### Computed maximum shift of a host atom and defect formation energy of selected point defects in crystals that contain silicon

The table below gives the maximum shift of a host atom and defect formation energy of 13 point defects in crystals that contain silicon, which I calculated with r2SCAN in the unnamed code.

```
crystal,crystal structure,defect,max. shift of a host atom (Å),defect formation energy (eV)
Hf2Ni2Si3,Cmcm,"Ni interstitial, cell of 29 atoms",0.35,1.67
TiSiGe,Fdd2,"H interstitial, cell of 37 atoms",0.16,0.45
Si2GeSnC2,I-4m2,"Ge-on-Sn antisite, cell of 30 atoms",0.15,-0.51
Si2Te,–,"Si-on-Te antisite, sheet, cell of 24 atoms",0.68,1.45
Co2NiSi6,I4/mmm,"Si-on-Co antisite, cell of 45 atoms",0.16,2.97
Si3GeO8,Immm,"Ge-on-Si antisite (site 2 of 2), cell of 48 atoms",0.08,3.32
SiGe2Pb,Cm,"Pb vacancy (site 2 of 2), cell of 31 atoms",0.62,2.04
Ni2Pd2Si3Ge,Pm,"Ge interstitial, cell of 33 atoms",2.19,3.01
VSi2,P6_422,"V-on-Si antisite, cell of 27 atoms",0.06,2.37
NiRuSi2,P2_1,"Ru vacancy, cell of 31 atoms",0.17,2.24
Ti8Si7Ge,Pmmm,"Ti vacancy (site 2 of 4), cell of 31 atoms",0.09,1.57
Nb10Si6C,P-31m,"Nb vacancy (site 3 of 3), cell of 33 atoms",0.11,3.77
WMoSi4C6,P3m1,"C vacancy (site 5 of 6), cell of 47 atoms",0.41,2.03
```

The maximum shift of a host atom is largest for the Ge interstitial in Ni2Pd2Si3Ge and smallest for the V-on-Si antisite in VSi2. The defect formation energy and the maximum shift of a host atom do not follow each other in any clear way here.

The energies below are for neutral defects, taking the pure elements as the source and sink of the exchanged atoms.